For 11 crystals that contain oxygen, the table gives the band gaps. These are calculated values, obtained with optB88-vdW in CP2K 2026.2. The atomic positions and cell shapes come from an earlier relaxation with PBE+D3(BJ). The mean atomic mass column is read off the formula of each crystal and was not calculated.

| crystal | structure | band gap (eV) | mean atomic mass (u) |
|---|---|---|---|
| YBiTeO2 | I4mm | 1.0 | 91 |
| Nb2PbBi2O9 | I4/mmm | 1.3 | 68 |
| MgSnO2 | Pm | 1.4 | 44 |
| V2O5 | Pmmn | 1.7 | 26 |
| HfTiGe2O8 | Pmm2 | 2.0 | 42 |
| Ta2O5 | Cmmm | 2.2 | 63 |
| Nb2O5 | Pmmn | 2.2 | 38 |
| Nb2O5 | P2_1/m | 2.7 | 38 |
| Bi2SeO5 | Aem2 | 2.8 | 72 |
| CdMoTeO6 | P-42_1m | 3.1 | 48 |
| LuScBr2O2 | P4mm | 3.4 | 69 |

The band gap is largest for LuScBr2O2, at 3.4 eV, and smallest for YBiTeO2, at 1.0 eV. If we sort the crystals by band gap, their mean atomic mass follows no clear pattern.